For 10 crystals that contain rhodium, the table gives the Debye temperature, Young's modulus, elastic constant C33 and longitudinal speed of sound as we calculate them with PBEsol, using the unnamed plane-wave code.

| crystal | elastic Debye temperature (K) | Young's modulus (GPa) | C33 (GPa) | longitudinal speed of sound (km/s) |
|---|---|---|---|---|
| RhRu3 (P-6m2) | 537.9 | 473.7 | 657.21 | 6.800 |
| TiCo3Rh3Mo (P4mm) | 549.0 | 391.0 | 412.50 | 6.754 |
| Al3Rh2Ru (P4/mmm) | 543.8 | 309.5 | 379.40 | 6.803 |
| Al4CuRh5 (P4/mmm) | 494.6 | 276.2 | 326.79 | 6.375 |
| TaAl5Rh4 (P4/mmm) | 477.3 | 266.8 | 274.11 | 6.213 |
| Pt5Rh (P4/mmm) | 281.0 | 233.2 | 377.87 | 4.473 |
| Al5RhMo2 (P4/mmm) | 452.6 | 176.8 | 242.03 | 6.434 |
| Ti2CuRh (P4mm) | 398.2 | 170.1 | 223.10 | 5.720 |
| Al3Rh (P6_3/mmc) | 451.4 | 149.9 | 313.15 | 6.596 |
| SrRhAs (P6_3/mmc) | 258.3 | 82.9 | 88.39 | 4.335 |

The elastic constant C33 is highest for RhRu3, at 657.21 GPa, and lowest for SrRhAs, at 88.39 GPa. Crystals with a higher Young's modulus mostly have a higher elastic constant C33 as well. Al5RhMo2 and Al3Rh go against this tendency. The Young's modulus of Al5RhMo2 is higher (176.8 GPa against 149.9 GPa), yet its elastic constant C33 is lower (242.03 GPa against 313.15 GPa).